Using LAMMPS 22 Jul 2025 with EAM, the Young's modulus and longitudinal speed of sound were calculated for 14 crystals of space group P-3m1. The table below shows what came out.

```
crystal   Young's modulus (GPa)  longitudinal speed of sound (km/s)
AlCu2Pt                    67.6                                 3.4
AlAg                       72.0                                 4.4
Fe5Pd                     109.3                                 4.5
Co3Ni2Ag                  126.7                                 4.7
CoCu5                     138.1                                 4.8
Ni5Pd                     163.5                                 5.0
CoCu                      152.5                                 5.0
FeCo3                     140.6                                 5.2
Co2Ni9Pt                  204.8                                 5.3
Co5Pd                     162.7                                 5.3
Ti4W5                     262.6                                 5.4
Fe3Co2Pt                  215.8                                 5.4
Al3Cu                      77.5                                 5.7
AlFe2Co3                  174.1                                 5.8
```

Among these crystals, the Young's modulus is highest for Ti4W5, where it reaches 262.6 GPa. It is lowest for AlCu2Pt, at 67.6 GPa. The Young's modulus and the longitudinal speed of sound tend to go together here. In most cases, a crystal whose Young's modulus is higher also has a longitudinal speed of sound that is higher, although there can be exceptions. Ni5Pd does not follow this pattern. Its Young's modulus of 163.5 GPa is higher than the 77.5 GPa of Al3Cu, yet its longitudinal speed of sound, 5.0 km/s, is lower than that of Al3Cu (5.7 km/s). On average, the Young's modulus is 97.8 GPa for the 4 crystals that contain aluminium and 167.7 GPa for all the others.